Calculated densities for crystals of two elements

For 8 crystals of two elements, we calculated the densities with PBE in VASP 6.6.1, and the results are listed in the table. The mean atomic mass in the table is not a calculated result. It follows directly from the chemical formula.

| crystal | structure | density (g/cm³) | mean atomic mass (u) |
|---|---|---|---|
| Hg3Bi2 | P-3m1 | 9.878 | 203.95 |
| TiPt | P4/mmm | 12.668 | 121.47 |
| ZrIn8 | I4/mmm | 7.314 | 112.20 |
| Zn3Sn | I4/mmm | 6.999 | 78.71 |
| Zn3In | I4/mmm | 7.113 | 77.74 |
| Ti3S2 | R32 | 4.165 | 41.54 |
| NbAl5 | P-3m1 | 3.700 | 37.97 |
| RhH3 | R-3c | 6.437 | 26.48 |

You will see that density and mean atomic mass tend to rise together: where the density is higher, the mean atomic mass is mostly higher as well. A counterexample is TiPt, which has a higher density than Hg3Bi2 (12.668 g/cm³ against 9.878 g/cm³) and still a mean atomic mass that is lower (121.47 u against 203.95 u).

The comparison of Hg3Bi2 and TiPt shows that mass alone does not set the density. Hg3Bi2 has the heavier atoms, yet its volume per atom of 34.285 Å³ exceeds the 15.923 Å³ of TiPt by enough to make Hg3Bi2 the less dense crystal. Of all the crystals listed, TiPt has the highest density (12.668 g/cm³) and NbAl5 the lowest (3.700 g/cm³).